Worked example: the densities of states near the Fermi level of crystals of three elements

Here we look at 13 crystals of three elements. Their densities of states near the Fermi level, as listed below, are results of calculations with vdW-DF3-opt1, performed in Quantum ESPRESSO. Before these calculations were made, the structures were relaxed with r2SCAN. Only the mean atomic mass is not a calculated quantity here, as it follows from the formula.

```
crystal   structure  DOS within 0.2 eV of the Fermi level (states/eV per atom)  mean atomic mass (u)
Ta5CoMo4     P4/mmm                                                       0.71                134.75
AuPd2Te6      P-31m                                                       0.55                130.60
AlCu3Pt4     I4/mmm                                                       0.37                124.74
Ti2TaBi      P4/mmm                                                       0.79                121.42
La5As4P        Immm                                                       0.10                102.52
Ta2AlC     P6_3/mmc                                                       0.34                100.22
Cu2SiTe3       Imm2                                                       0.13                 89.66
BaMgGe       P4/nmm                                                       0.11                 78.09
BaMgGa       P4/nmm                                                       0.78                 77.12
Ti4AlRu5     P4/mmm                                                       0.28                 72.38
BaMgSi       P4/nmm                                                       0.12                 63.24
V2GaC      P6_3/mmc                                                       0.58                 45.90
Ti4Al5Ag     P4/mmm                                                       0.74                 43.42
```

Of the crystals in the table, Ti2TaBi has the highest density of states near the Fermi level, 0.79 states/eV per atom, and La5As4P has the lowest, 0.10 states/eV per atom. We find no clear connection between density of states near the Fermi level and mean atomic mass among these crystals.

It is useful to divide the table into two groups. For the 3 crystals that contain tantalum, the mean density of states near the Fermi level is 0.61 states/eV per atom. For the other crystals it is 0.38 states/eV per atom. The crystals Ti2TaBi and BaMgGa agree closely in density of states near the Fermi level (0.79 states/eV per atom against 0.78 states/eV per atom) but differ markedly in mean atomic mass (121.42 u against 77.12 u).